This brief records the lattice parameter a and lattice parameter b calculated for 6 crystals of space group Immm that contain palladium. All values came from PBE calculations run in Quantum ESPRESSO.

| crystal | a (Å) | b (Å) |
|---|---|---|
| Ba2PdO3 | 3.884 | 4.1510 |
| Sr2PdO3 | 3.574 | 4.0429 |
| Ag2PdO2 | 3.051 | 4.5740 |
| Pd2Pt | 2.786 | 3.9501 |
| Ni3Pd2 | 2.671 | 3.5492 |
| Ni2Pd | 2.652 | 3.5716 |

Where the lattice parameter b was larger, the lattice parameter a was usually larger too. Against this, Ag2PdO2 had a larger lattice parameter b than Ba2PdO3 (4.5740 Å and 4.1510 Å), while its lattice parameter a was smaller (3.051 Å and 3.884 Å). The largest lattice parameter a in the table belonged to Ba2PdO3 (3.884 Å), the smallest to Ni2Pd (2.652 Å).